### Point defects in crystals that contain aluminium: defect formation energy, maximum shift of a host atom and outward shift of the neighbours

Calculations with PBE in GPAW provided the defect formation energy, maximum shift of a host atom and outward shift of the neighbours of the 18 point defects in crystals that contain aluminium in the table.

| crystal | crystal structure | defect | defect formation energy (eV) | max. shift of a host atom (Å) | mean outward shift of neighbours (Å) |
|---|---|---|---|---|---|
| NaAlO2 | R-3m | Na-on-Al antisite, +1.2% biaxial strain in the (0001) plane, cell of 28 atoms | 8.06 | 0.227 | 0.2 |
| TiTaAl6 | P4/mmm | Al-on-Ta antisite, cell of 32 atoms | 1.89 | 0.054 | 0.0 |
| Al3Ga3Fe2 | P2/m | Ga vacancy (site 1 of 3), cell of 31 atoms | 2.53 | 0.291 | 0.0 |
| AlBPN | P3m1 | B-on-P antisite, −1% biaxial strain in the (0001) plane, cell of 36 atoms | 2.65 | 0.257 | -0.1 |
| Al3Cu | P4/mmm | Cu vacancy, cell of 31 atoms | 0.82 | 0.094 | 0.0 |
| Al2GaAs2P | P3m1 | As-on-Ga antisite, cell of 24 atoms | 1.92 | 0.193 | 0.1 |
| Al4C3 | R-3m | Al vacancy (1-fold site), cell of 27 atoms | 4.22 | 0.302 | 0.2 |
| ScAlN2 | P-4m2 | Sc vacancy, cell of 31 atoms | 8.59 | 0.235 | 0.2 |
| Al2CdSe4 | spinel | Cd vacancy, cell of 27 atoms | 2.76 | 0.075 | 0.0 |
| TiAl4 | Immm | Al-on-Ti antisite, cell of 35 atoms | -0.22 | 0.082 | 0.0 |
| V3Al | Pm-3n | V vacancy, cell of 31 atoms | 2.05 | 0.118 | 0.0 |
| AlWBi | I4mm | Bi-on-W antisite, cell of 27 atoms | 2.45 | 0.135 | 0.1 |
| AlGa2As3 | Pm | As vacancy (site 5 of 6), cell of 23 atoms | 2.86 | 0.410 | -0.1 |
| AlF3 | Cmcm | Al vacancy (site 2 of 2), cell of 23 atoms | 3.39 | 0.369 | 0.0 |
| AlB4P5 | Cm | B vacancy (site 2 of 4), cell of 29 atoms | 2.85 | 0.528 | -0.1 |
| AlAs | zinc blende | As-on-Al antisite, cell of 54 atoms | 3.11 | 0.129 | 0.1 |
| TaNbAl6 | C2/m | Ta-on-Al antisite (next to 8 Al, 3 Nb and 1 Ta), cell of 24 atoms | 1.76 | 0.049 | 0.0 |
| NbAl6Mo | P4/mmm | Al vacancy (next to 8 Al and 4 Nb), cell of 31 atoms | 1.13 | 0.086 | 0.0 |

Of the crystals in the table, the Sc vacancy in ScAlN2 has the highest defect formation energy (8.59 eV) and the Al-on-Ti antisite in TiAl4 the lowest defect formation energy (-0.22 eV). The maximum shift of a host atom tends to increase with the defect formation energy: crystals whose defect formation energy is higher mostly have a larger maximum shift of a host atom. Although the defect formation energy of the Sc vacancy in ScAlN2 (8.59 eV) is higher than that of the B vacancy in AlB4P5 (2.85 eV), the maximum shift of a host atom of the Sc vacancy in ScAlN2 (0.235 Å) is smaller than that of the B vacancy in AlB4P5 (0.528 Å).

Energies are reported for neutral defects, with atoms added or removed relative to the pure elements.